Table of minimum direct gaps for crystals that contain iodine

Here are 10 crystals that contain iodine with their minimum direct gaps. The values come from HSE06 calculations run in VASP. These runs start from structures that r2SCAN+D3(BJ) had already relaxed. The mean atomic mass is simply taken from each formula and isn't part of the calculated results.

```
crystal	structure	minimum direct gap (eV)	mean atomic mass (u)
CuI	P3m1	2.9	95.2
SnI4	P-43m	1.9	125.3
MgI2	P4_2/nmc	4.3	92.7
CuI	wurtzite	2.7	95.2
SbAsI3Cl3	P3	3.6	85.5
CuTe2I	P2_1/c	1.6	111.4
CdI2	P4_2/nmc	3.2	122.1
HgI2	P4_2/nmc	2.1	151.5
ZrTiI8	C2	2.0	115.4
ZnI2	P4_2/nmc	3.5	106.4
```

The minimum direct gap runs from 1.6 eV for CuTe2I up to 4.3 eV for MgI2. There is a rough inverse trend. A larger minimum direct gap usually comes with a lower mean atomic mass. This does not hold for HgI2 and CuTe2I, though: the minimum direct gap of HgI2 is larger (2.1 eV compared with 1.6 eV), yet its mean atomic mass is higher than that of CuTe2I (151.5 u compared with 111.4 u). CdI2 and CuI (wurtzite) are another exception: CdI2 has the larger minimum direct gap (3.2 eV against 2.7 eV), yet its mean atomic mass is higher (122.1 u against 95.2 u). The series ZnI2 3.5 eV, CdI2 3.2 eV, HgI2 2.1 eV swaps one element for the next one down the group, and the minimum direct gap drops every time.